## Crystals that contain carbon with their calculated minimum optical phonon frequency, formation energy and maximum zone-centre phonon frequency without LO shift

This table gives calculated minimum optical phonon frequency, formation energy and maximum zone-centre phonon frequency without LO shift for 7 crystals that contain carbon. The method is rev-vdW-DF2, and the calculations were done in CP2K.

```
crystal         min. optical phonon at Γ (cm⁻¹)  formation energy (eV/atom)  max. phonon at Γ, no LO shift (cm⁻¹)
Ge3C (R3m)                                 79.3                       0.574                                 585.1
HfTiC2 (R3m)                              121.3                      -0.339                                 684.2
Si3Sn4C (Pm)                               33.4                       0.292                                 713.3
Si5GeC4 (I-4)                             222.6                       0.057                                 751.4
SiSnC2 (P-6m2)                           -149.5                       1.149                                 880.0
AuCSN (R3m)                               -83.9                       0.452                                2115.3
LiCSN (R3m)                                94.6                      -0.418                                2134.9
```

The formation energy is highest for SiSnC2, at 1.149 eV/atom, and lowest for LiCSN, at -0.418 eV/atom. In most pairs of crystals, the one with the higher formation energy has the lower minimum optical phonon frequency. Si5GeC4 and LiCSN go against this. Although Si5GeC4 has the higher formation energy of the two (0.057 eV/atom and -0.418 eV/atom), its minimum optical phonon frequency of 222.6 cm⁻¹ is higher than the 94.6 cm⁻¹ of LiCSN. In the phonon table, imaginary frequencies are given as negative numbers. A structure with such a frequency is not stable in this form.